## Computed values of minimum direct gaps for crystals of space group R-3m that contain oxygen

The table below lists the minimum direct gaps of 10 crystals of space group R-3m that contain oxygen, as calculated with AM05 in VASP. Before the values were computed, the structures were relaxed with PBEsol. The mean atomic mass is not a result of the calculations but follows directly from the chemical formula.

| crystal | mean atomic mass (u) | minimum direct gap (eV) |
|---|---|---|
| Ba2In2HgO6 | 72.81 | 0.4 |
| Ba2Al2HgO6 | 56.84 | 1.0 |
| Ba2HgB2O6 | 53.90 | 1.7 |
| CsTe2O6 | 53.79 | 0.4 |
| InCuO2 | 52.59 | 0.8 |
| GaAgO2 | 52.40 | 1.9 |
| LiRhO2 | 35.46 | 1.4 |
| MgZnO2 | 30.42 | 3.0 |
| Mg3Zn2O5 | 28.37 | 2.4 |
| Mg3ZnO4 | 25.29 | 3.3 |

The mean atomic mass and the minimum direct gap are seen to move in opposite directions in most cases, so that crystals with a higher mean atomic mass tend to show a smaller minimum direct gap. If Ba2Al2HgO6 is compared with CsTe2O6, the tendency is seen to be reversed. The mean atomic mass of Ba2Al2HgO6 (56.84 u) is higher than that of CsTe2O6 (53.79 u), whereas its minimum direct gap (1.0 eV) is larger than that of CsTe2O6 (0.4 eV). Likewise, the tendency is not followed by Ba2HgB2O6 and InCuO2. For Ba2HgB2O6, a mean atomic mass of 53.90 u is found, against 52.59 u for InCuO2, while the minimum direct gap of Ba2HgB2O6 (1.7 eV) is larger than that of InCuO2 (0.8 eV). If the crystals that contain zinc are taken separately, 3 in number, their mean minimum direct gap is found to be 2.9 eV, compared with 1.1 eV for the remainder. With mean atomic mass values of 53.90 u and 53.79 u, Ba2HgB2O6 and CsTe2O6 are nearly matched, but the minimum direct gap of Ba2HgB2O6 (1.7 eV) differs clearly from that of CsTe2O6 (0.4 eV). It should be kept in mind that such calculations cannot establish whether every crystal listed can be made. Some are known only on paper.